The table below lists the surface energy and mean nearest-neighbour distance of 12 films with (110) faces. All values were calculated with r2SCAN in VASP 6.6.1.

| crystal | crystal structure | film | surface energy (J/m²) | mean nearest-neighbour distance (Å) |
|---|---|---|---|---|
| Cs2Te3(110) | Cmc2_1 | 6.9 Å | 0.146 | 3.1789 |
| Zr5Te4(110) | I4/m | 15.2 Å | 0.496 | 2.9268 |
| SnSe(110) | rock salt | 6.3 Å | 0.514 | 2.9173 |
| MgTe(110) | zinc blende | 9.2 Å | 0.379 | 2.7397 |
| K2O(110) | antifluorite | 11.2 Å | 0.395 | 2.6881 |
| Ni3Sn4(110) | C2/m | 11.4 Å | 1.172 | 2.5443 |
| Hf2Ni3Si4(110) | Cmce | 9.6 Å | 2.046 | 2.3691 |
| Ga2InP3(110) | Cmc2_1 | 3.9 Å | 0.587 | 2.3176 |
| CuInS2(110) | I-42d | 7.8 Å | 0.519 | 2.2974 |
| BeSiAs2(110) | I-42d | 7.5 Å | 0.994 | 2.2523 |
| Mg2C(110) | antifluorite | 3.8 Å | 1.327 | 2.2144 |
| SbO2(110) | C2/c | 7.9 Å | 1.292 | 1.9554 |

Of the crystals in the table, Hf2Ni3Si4(110) has the highest surface energy, at 2.046 J/m², and Cs2Te3(110) has the lowest, at 0.146 J/m². The surface energy and the mean nearest-neighbour distance mostly move in opposite directions. A crystal with a higher surface energy usually has a smaller mean nearest-neighbour distance. Comparing Ni3Sn4(110) with CuInS2(110) shows an exception. The surface energy of Ni3Sn4(110) is higher (1.172 J/m² against 0.519 J/m²), while its mean nearest-neighbour distance is larger (2.5443 Å against 2.2974 Å). Two crystals with nearly equal surface energy are SnSe(110) (0.514 J/m²) and CuInS2(110) (0.519 J/m²). Their mean nearest-neighbour distance still differs clearly: 2.9173 Å for SnSe(110), 2.2974 Å for CuInS2(110). Splitting the table by whether the crystals contain tellurium gives 3 crystals with a mean surface energy of 0.340 J/m², and a mean of 0.983 J/m² for the rest.